Crystals that contain gallium compared by Young's modulus, bulk modulus, volume per atom and density

For 7 crystals that contain gallium, the Young's modulus, bulk modulus, volume per atom and density were calculated with PBE using Quantum ESPRESSO, and the results are collected below. With PBE, expect volumes slightly above measured values and densities slightly below them.

| crystal | Young's modulus (GPa) | bulk modulus (GPa) | volume per atom (Å³) | density (g/cm³) |
|---|---|---|---|---|
| Ga2Au (antifluorite) | 47 | 71.1 | 19.853 | 9.4 |
| AlGa2Sb3 (Imm2) | 73 | 48.4 | 29.915 | 4.9 |
| AlGa2Sb3 (I-4m2) | 72 | 46.7 | 29.962 | 4.9 |
| AlGaIn2As2P2 (Pmm2) | 88 | 62.2 | 24.902 | 4.5 |
| GaInP2 (P-4m2) | 98 | 67.8 | 23.610 | 4.3 |
| AlGa2As2P (I-4m2) | 107 | 68.0 | 22.677 | 4.2 |
| AlGaInP3 (Cm) | 106 | 72.3 | 22.505 | 3.7 |

Looking at the density, AlGaInP3 is at the low end of the table with 3.7 g/cm³ and Ga2Au at the high end with 9.4 g/cm³. As a rule, the density goes down as the Young's modulus goes up, though not in every case. AlGa2As2P and AlGaInP3 go against this: AlGa2As2P has a Young's modulus of 107 GPa and AlGaInP3 one of 106 GPa, but the density is 4.2 g/cm³ for AlGa2As2P and 3.7 g/cm³ for AlGaInP3, so that of AlGa2As2P is higher. For the 4 crystals that contain phosphorus, the mean density is 4.2 g/cm³, while the other crystals average 6.4 g/cm³.